The table lists the formation energy and volume per atom of 16 crystals of three elements. All values were calculated with PBE+U in VASP.

```
crystal              formation energy (eV/atom)  volume per atom (Å³)
SrCoF4 (I4/mcm)                          −3.253                  14.9
VTl5F9 (Pmc2_1)                          −2.419                  20.5
Cr3AsO7 (R3m)                            −1.948                  12.7
Fe3BiO6 (Cmcm)                           −1.603                  13.9
Fe6NiO8 (P-1)                            −1.468                  10.6
FeNi2O4 (spinel)                         −1.326                  10.4
FeI2O6 (P2_1)                            −1.040                  16.1
Gd3Al2Pt2 (Pbcm)                         −0.908                  22.7
Eu5Sn2As6 (Pbam)                         −0.900                  28.9
Gd3SiGe (Cmmm)                           −0.700                  25.0
GdAuSi2 (Immm)                           −0.534                  19.4
Eu5AgSn3 (P6_3/mcm)                      −0.513                  33.7
GdIn3Au3 (Pmmn)                          −0.426                  23.3
GdCrGe3 (P6_3/mmc)                       −0.351                  18.4
K2GdIn7 (Cmcm)                           −0.203                  30.0
GdCoSn4 (Pmma)                           −0.147                  24.3
```

The formation energy and the volume per atom tend to go together. A higher formation energy mostly comes with a larger volume per atom. One exception is GdCrGe3 against Eu5Sn2As6. GdCrGe3 has the higher formation energy (−0.351 eV/atom against −0.900 eV/atom). Yet its volume per atom is smaller: 18.4 Å³ against 28.9 Å³.